# Films that contain tantalum and their calculated work function, surface energy and mean nearest-neighbour distance

The following values of work function, surface energy and mean nearest-neighbour distance were obtained from PBEsol calculations in VASP for 13 films that contain tantalum.

| crystal | crystal structure | film | work function (eV) | surface energy (J/m²) | mean nearest-neighbour distance (Å) |
|---|---|---|---|---|---|
| LiTaO3(010) | Cmcm | 15.0 Å | 5.4 | 3.1 | 1.8806 |
| TaNbSb2(010) | Imm2 | 3.7 Å | 4.9 | 1.5 | 2.7212 |
| TaWMo2(110) | Heusler | 6.7 Å | 4.8 | 3.3 | 2.6841 |
| TaWO4(010) | Cmmm | 10.6 Å | 4.6 | 1.6 | 1.9672 |
| TiTaSi4(001) | P2/c | 8.3 Å | 4.3 | 2.7 | 2.5054 |
| TaFeSb(110) | half-Heusler | 10.4 Å | 4.3 | 2.3 | 2.4745 |
| TaAl2Pt(010) | Pmc2_1 | 17.0 Å | 4.1 | 2.5 | 2.6683 |
| TaTe4(110) | P4/mcc | 18.4 Å | 4.1 | 0.3 | 2.8456 |
| TaNb3N4(11-20) | P-6m2 | 5.9 Å | 3.9 | 2.9 | 2.0595 |
| Ta5Nb(100) | P2/m | 8.5 Å | 3.9 | 2.9 | 2.6937 |
| TaNbVC3(010) | Imm2 | 6.6 Å | 3.8 | 1.6 | 2.0943 |
| HfTa2C3(001) | I4/mmm | 6.7 Å | 3.6 | 1.9 | 2.1771 |
| TaNb4N5(001) | I4/m | 6.5 Å | 3.3 | 1.7 | 2.1289 |

Of all crystals listed, TaWMo2(110) has the highest surface energy (3.3 J/m²), while TaTe4(110) has the lowest (0.3 J/m²). The surface energy and the work function show no clear relation in this table.